# Computed values for point defects in crystals that contain sodium: change in volume per atom, maximum gap near the Fermi level and distance to the site's neighbours

For 15 point defects in crystals that contain sodium, the change in volume per atom, maximum gap near the Fermi level and distance to the site's neighbours were calculated with PBEsol, using Quantum ESPRESSO, and are collected in the table below.

```
crystal,crystal structure,defect,change in volume (%),max. gap near the Fermi level (eV),mean distance to neighbours (Å)
NaCoF4,Cmmm,6.25% O,-0.7,0.54,1.61
NaNbO3,R3c,16.7% N,2.0,0.92,2.02
Na2TiMoO6,R3,"Zr-doped, cell of 40 atoms",2.0,1.94,2.03
KNaMg2F6,P4/mmm,16.7% O,2.2,4.99,2.03
Na2TaNbO6,R3,"Hf-doped, cell of 40 atoms",1.0,4.21,2.07
NaScO2,R-3m,"25% Hf, +4.5% biaxial strain in the (0001) plane",0.8,4.07,2.15
NaRhO2,R-3m,14.3% Ca,0.7,1.15,2.36
NaHF2,I4/mcm,"Ca-doped, cell of 32 atoms",8.3,6.47,2.36
Na4LiF5,R-3m,"K-doped, cell of 30 atoms",3.5,6.29,2.47
NaF,rock salt,"K-doped, cell of 32 atoms",3.4,6.05,2.48
NaLiNb2O6,R3,"Pb-doped, cell of 40 atoms",4.3,2.05,2.54
NaAsF6,R-3,"K-doped, cell of 32 atoms",4.0,5.00,2.58
Na2Ta4O11,R-3c,"Ag-doped, cell of 34 atoms",0.1,2.95,2.63
Cs2NaLaCl6,Fm-3m,"K-doped, cell of 40 atoms",3.5,4.99,2.83
Na3AgO,Pm-3m,"Cu-doped, cell of 35 atoms",-0.5,0.35,3.24
```

Crystals with a larger maximum gap near the Fermi level tend to have a larger change in volume per atom as well, though not without exception. Compare KNaMg2F6 with 16.7% O with Pb-doped NaLiNb2O6: the maximum gap near the Fermi level is larger for KNaMg2F6 with 16.7% O (4.99 eV) than for Pb-doped NaLiNb2O6 (2.05 eV), while the change in volume per atom of KNaMg2F6 with 16.7% O (2.2 %) is smaller than that of Pb-doped NaLiNb2O6 (4.3 %). This is an exception to the tendency. The tendency is broken once more by Ag-doped Na2Ta4O11 and NaNbO3 with 16.7% N. For Ag-doped Na2Ta4O11 we find a maximum gap near the Fermi level of 2.95 eV, and for NaNbO3 with 16.7% N one of 0.92 eV, so Ag-doped Na2Ta4O11 has the larger maximum gap near the Fermi level. Its change in volume per atom, however, is 0.1 % and therefore smaller than the 2.0 % found for NaNbO3 with 16.7% N. A mean maximum gap near the Fermi level of 2.21 eV is found for the 8 crystals that contain oxygen, against 4.90 eV for the remaining ones.